# Calculated transverse speed of sound, elastic constant C13 and effective electron mass of crystals that contain selenium

The transverse speed of sound, elastic constant C13 and effective electron mass of 9 crystals that contain selenium were calculated with PBE, using VASP, and are collected in the table.

\begin{tabular}{lrrrr}
\hline
crystal & structure & transverse speed of sound (km/s) & C13 (GPa) & electron mass (mₑ) \\
\hline
Be4CdSe5 & I-4m2 & 2.903 & 48.7 & 0.2 \\
Zn2BeSeS2 & P3m1 & 2.926 & 39.3 & 0.2 \\
AlAuSe2 & P6\_3/mmc & 1.823 & 37.8 & 0.1 \\
Zn3SeS2 & P3m1 & 2.642 & 36.5 & 0.1 \\
MgZn2SeS2 & P3m1 & 2.636 & 36.1 & 0.2 \\
Mg3HgSeS3 & P3m1 & 2.144 & 35.0 & 0.2 \\
Cd2SeS & P3m1 & 1.770 & 34.1 & 0.1 \\
Mg6TeSe5 & P3m1 & 2.139 & 29.9 & 0.2 \\
Mg2Cd2Te3Se & R3m & 1.699 & 24.5 & 0.1 \\
\hline
\end{tabular}

There is a general tendency for the transverse speed of sound to increase with the elastic constant C13. The tendency does not hold for AlAuSe2 and MgZn2SeS2. Although AlAuSe2 has the higher elastic constant C13 of the two (37.8 GPa, 36.1 GPa), its transverse speed of sound of 1.823 km/s is lower than the 2.636 km/s of MgZn2SeS2. Splitting the table, the 3 crystals that contain zinc average 2.735 km/s in transverse speed of sound, while the others average 2.080 km/s. At 2.926 km/s, the transverse speed of sound of Zn2BeSeS2 is the highest in the table. That of Mg2Cd2Te3Se, 1.699 km/s, is the lowest.